Using VASP at the vdW-DF-cx level, I obtained the volume per atom and formation energy for 6 crystals of space group F-43m, as tabulated below. Note on the mass column: these values follow from the formulas and were not computed.

| crystal | volume per atom (Å³) | mean atomic mass (u) | formation energy (eV/atom) |
|---|---|---|---|
| MnCoRuSi | 11.80 | 60.76 | −0.389 |
| Cu4PdSn | 13.62 | 79.89 | −0.087 |
| Cu4AgSn | 14.10 | 80.13 | 0.007 |
| InCu4Sn | 15.04 | 81.29 | −0.006 |
| MnCoIrSi | 12.26 | 83.54 | −0.412 |
| Cu4AuSn | 14.10 | 94.98 | −0.014 |

The volume per atom ranges from 11.80 Å³ for MnCoRuSi to 15.04 Å³ for InCu4Sn. As a rule, though not without exceptions, the crystals with a higher formation energy are also those whose volume per atom is larger. An exception: MnCoRuSi has a higher formation energy than MnCoIrSi (−0.389 eV/atom against −0.412 eV/atom), yet its volume per atom of 11.80 Å³ is smaller than the 12.26 Å³ of MnCoIrSi.